## Density of states near the Fermi level and Fermi velocity of crystals of two elements

For 10 crystals of two elements, density of states near the Fermi level and Fermi velocity were computed at the PBE level with Elk, as listed below. Before the calculations, each structure was relaxed using PBEsol. Mean atomic mass comes from the formula, not from the calculations.

```
crystal	structure	DOS within 0.2 eV of the Fermi level (states/eV per atom)	mean atomic mass (u)	mean Fermi velocity (×10⁵ m/s)
HfIr3	Cu3Au type	0.7	189	5.06
CuRu	R-3m	1.1	82	4.02
Sc3In	Cu3Au type	1.8	62	1.71
ZrHf	WC type	0.9	135	3.09
Cr3Ge	Cu3Au type	1.4	57	2.39
AlCo	R-3m	0.9	43	3.50
CuSe	wurtzite	0.7	71	4.70
AlIn3	P4/mmm	0.5	93	10.24
Zr2Ag	I4/mmm	0.7	97	4.09
LiAl	Fd-3m	0.2	17	5.50
```

AlIn3 has the highest Fermi velocity in the table, 10.24 ×10⁵ m/s, and Sc3In the lowest, 1.71 ×10⁵ m/s. The density of states near the Fermi level and the Fermi velocity tend to move in opposite directions across the table. Counterexample: CuRu, density of states near the Fermi level 1.1 states/eV per atom, Fermi velocity 4.02 ×10⁵ m/s, against ZrHf, density of states near the Fermi level 0.9 states/eV per atom, Fermi velocity 3.09 ×10⁵ m/s. The density of states near the Fermi level is higher for CuRu, the Fermi velocity higher. Averaged over the 3 crystals that contain aluminium, the Fermi velocity is 6.41 ×10⁵ m/s. The remaining entries average 3.58 ×10⁵ m/s.